The table lists the shear modulus and volume per atom of 10 crystals that contain strontium, calculated with MACE-MPA-0 in MACE.

```
crystal      structure  shear modulus (GPa)  volume per atom (Å³)
Ba2SrCa3Hg4         Pm                   10                35.984
BaSrHfTiO6         I-4                   94                13.569
Ba2SrCa15         C2/m                    7                45.117
Sr3SiO           Pm-3m                   36                25.706
Sr3SiS            Imma                    8                34.426
Sr3TiNb2O9       P-3m1                   84                13.169
Sr2SnPbO6         C2/m                   56                14.594
Sr2ZrNbO6         P4/m                   75                13.958
Sr3CaMg8          P3m1                   16                30.660
SrMgTi2O6        Fm-3m                   96                11.825
```

Ba2SrCa15 has the largest volume per atom in the table (45.117 Å³), and SrMgTi2O6 has the smallest volume per atom (11.825 Å³). Across the table, the shear modulus largely falls as the volume per atom rises. The trend does not hold for Ba2SrCa3Hg4 compared with Sr3SiS. With a volume per atom of 35.984 Å³ against 34.426 Å³, Ba2SrCa3Hg4 still has the higher shear modulus, 10 GPa against 8 GPa. The mean volume per atom is 15.470 Å³ for the 6 crystals that contain oxygen and 36.547 Å³ for all others.